The table lists the transverse speed of sound and density of 9 crystals that contain germanium. All values were calculated with PET-MAD-S 1.6 in UPET.

```
crystal,structure,transverse speed of sound (km/s),density (g/cm³)
Si21GeSn2,Cmm2,3.780,2.76
Si6Ge7Sn,R3m,3.175,4.22
Si3Ge2SnN8,Pm,4.343,4.59
Si2Ge3Sn,C222_1,2.939,4.61
CuGeAsS,R3m,2.629,4.99
Cd2Ge2As3P,C2,2.382,5.30
Ge4Sn,I-4m2,2.420,5.35
Ge4Te3Se,Cm,1.976,5.79
Pd3PtSi2Ge2,Pm,2.525,9.54
```

- The transverse speed of sound tends to fall as the density rises.
- An exception is Pd3PtSi2Ge2. Its density is higher than that of Cd2Ge2As3P (9.54 g/cm³ against 5.30 g/cm³), but its transverse speed of sound is higher: 2.525 km/s against 2.382 km/s.
- Pd3PtSi2Ge2 has the highest density, at 9.54 g/cm³, and Si21GeSn2 the lowest, at 2.76 g/cm³.
- Although Si3Ge2SnN8 and Si2Ge3Sn have similar densities, 4.59 g/cm³ and 4.61 g/cm³, their transverse speeds of sound of 4.343 km/s and 2.939 km/s are clearly different.
- The mean density is 4.31 g/cm³ over the 5 crystals that contain tin and 6.40 g/cm³ over the remaining ones.